### Point defects in crystals that contain nickel: change in volume per atom and distance to the site's neighbours

All values in the table were calculated with PET-OMat-S using UPET. They cover the change in volume per atom and distance to the site's neighbours of 9 point defects in crystals that contain nickel.

```
crystal      crystal structure                                             defect  change in volume (%)  mean distance to neighbours (Å)
Al2CoNi                Heusler                         Pd-doped, cell of 32 atoms                 1.648                            2.566
Zn2Ni3O8                P6_3mc                          P-doped, cell of 26 atoms                10.805                            1.647
Fe2Co6NiSi3              P-3m1                                           11.1% Ge                 0.717                            2.615
Al4CoNi3                P4/mmm  8.33% Pt, +1.5% biaxial strain in the (001) plane                 1.305                            2.714
NiCu2                 fluorite                         Al-doped, cell of 24 atoms                 1.332                            2.419
CoNiB                     Ima2                                             25% Mn                 1.820                            2.490
Co2NiS4                 spinel                         Ga-doped, cell of 28 atoms                 2.720                            2.303
Co3Ni4Pt                P4/mmm                                           6.25% Cu                 0.280                            2.579
Ni2SiO4                 spinel                         Ga-doped, cell of 28 atoms                 2.140                            1.880
```

The largest change in volume per atom belongs to P-doped Zn2Ni3O8 and the smallest change in volume per atom to Co3Ni4Pt with 6.25% Cu. A larger change in volume per atom mostly goes with a smaller distance to the site's neighbours. Al4CoNi3 with 8.33% Pt and Co3Ni4Pt with 6.25% Cu do not follow this: Al4CoNi3 with 8.33% Pt has the larger change in volume per atom (1.305 % against 0.280 %), but its distance to the site's neighbours is larger (2.714 Å against 2.579 Å).